### Calculated mean nearest-neighbour distance, band gap, density and formation energy for crystals that contain oxygen

This brief covers 12 crystals that contain oxygen. For each, it gives mean nearest-neighbour distance, band gap, density and formation energy. The values come from PBE calculations run in GPAW 26.7.0. Band gaps calculated with PBE are usually smaller than measured ones.

| crystal | structure | mean nearest-neighbour distance (Å) | band gap (eV) | density (g/cm³) | formation energy (eV/atom) |
|---|---|---|---|---|---|
| Ru3O8 | Cmmm | 1.89 | 0.00 | 5.8 | -0.7553 |
| MgHfO3 | P4mm | 2.03 | 2.06 | 5.9 | -2.8029 |
| SrCaTi2O6 | P4mm | 2.03 | 1.83 | 4.3 | -3.0933 |
| MgZn3Cd2O6 | C2 | 2.03 | 0.55 | 5.5 | -1.4520 |
| La2AlFeO6 | C2/m | 2.03 | 0.60 | 6.4 | -2.7817 |
| InCuO2 | P4mm | 2.08 | 0.00 | 6.5 | -0.6735 |
| SrTiRuPbO6 | P4mm | 2.12 | 0.00 | 7.2 | -2.0223 |
| LaNbO4 | P-4m2 | 2.16 | 1.38 | 6.4 | -2.7869 |
| LuYO3 | P6_3/mmc | 2.20 | 3.17 | 6.9 | -3.4781 |
| Al2Tl2SO3 | R-3m | 2.22 | 1.60 | 5.6 | -1.7230 |
| LaTiSeO2 | P4/mmm | 2.30 | 0.00 | 6.0 | -2.2799 |
| ZrHfS3O | Amm2 | 2.33 | 0.00 | 5.3 | -1.8993 |

InCuO2 has the highest formation energy in the table: -0.6735 eV/atom. LuYO3 has the lowest: -3.4781 eV/atom. Sorting by formation energy roughly reverses the order by band gap. The crystals with a higher formation energy mostly show a smaller band gap. Compare MgZn3Cd2O6 with SrTiRuPbO6. The formation energy of MgZn3Cd2O6 is higher, at -1.4520 eV/atom against -2.0223 eV/atom. The band gap of MgZn3Cd2O6 is larger, at 0.55 eV against 0.00 eV. This breaks the trend. By formation energy, MgHfO3 and La2AlFeO6 are almost equal, at -2.8029 eV/atom and -2.7817 eV/atom. By band gap, they are not, at 2.06 eV and 0.60 eV.